We calculated the band gap and formation energy of 7 crystals of space group C2 that contain sulfur with LDA, using GPAW, and the results are collected in the table. The mean atomic mass comes straight from the formula and is not an outcome of the calculations.

| crystal | band gap (eV) | mean atomic mass (u) | formation energy (eV/atom) |
|---|---|---|---|
| In2Au2Se3S | 0.680 | 112 | -0.297 |
| SnPbSeS | 0.000 | 109 | -0.513 |
| Tl2Cu2Se3S | 0.000 | 101 | -0.243 |
| In2Ag2Se3S | 0.000 | 89 | -0.388 |
| Ga2Cu2Se3S | 0.376 | 67 | -0.518 |
| Li2In2Se3S | 1.630 | 64 | -0.891 |
| Al2Cu2Se3S | 1.184 | 56 | -0.698 |

If we compare the formation energy with the band gap, the one generally rises as the other falls, though not in every case. In2Au2Se3S does not fit this tendency: its formation energy is higher than that of SnPbSeS (-0.297 eV/atom against -0.513 eV/atom), yet its band gap is larger (0.680 eV against 0.000 eV).